Density of states near the Fermi level, maximum atomic spin moment, work function and surface energy of films with (110) faces: calculated values

Below are calculated values of density of states near the Fermi level, maximum atomic spin moment, work function and surface energy for 8 films with (110) faces. All calculations used PBE in GPAW.

```
crystal	crystal structure	film	DOS within 0.2 eV of the Fermi level (states/eV per atom)	max. spin moment of an atom (μB)	work function (eV)	surface energy (J/m²)
Ti2CrN3(110)	I4/mmm	8.4 Å	0.265	2.933	3.4	1.08
MgTiCu2(110)	P4/mmm	6.6 Å	0.898	0.606	4.0	1.36
Mn3Zn2Al(110)	P4/mmm	7.8 Å	0.902	3.456	4.3	1.73
MnCoSb(110)	half-Heusler	8.2 Å	0.926	3.419	4.5	1.41
MnGa(110)	P4/mmm	9.6 Å	0.677	3.152	4.5	1.41
Al2CoCu(110)	P4/mmm	12.2 Å	0.458	0.541	4.7	1.53
CoNiSi(110)	half-Heusler	9.5 Å	1.391	1.628	4.7	1.66
Fe3Pd2Pt(110)	P4/mmm	3.8 Å	1.031	3.057	4.7	1.85
```

As a rule, the work function is larger for the crystals whose surface energy is higher. One exception is Mn3Zn2Al(110) against Al2CoCu(110): Mn3Zn2Al(110) has the higher surface energy (1.73 J/m² against 1.53 J/m²), yet its work function is smaller (4.3 eV against 4.7 eV).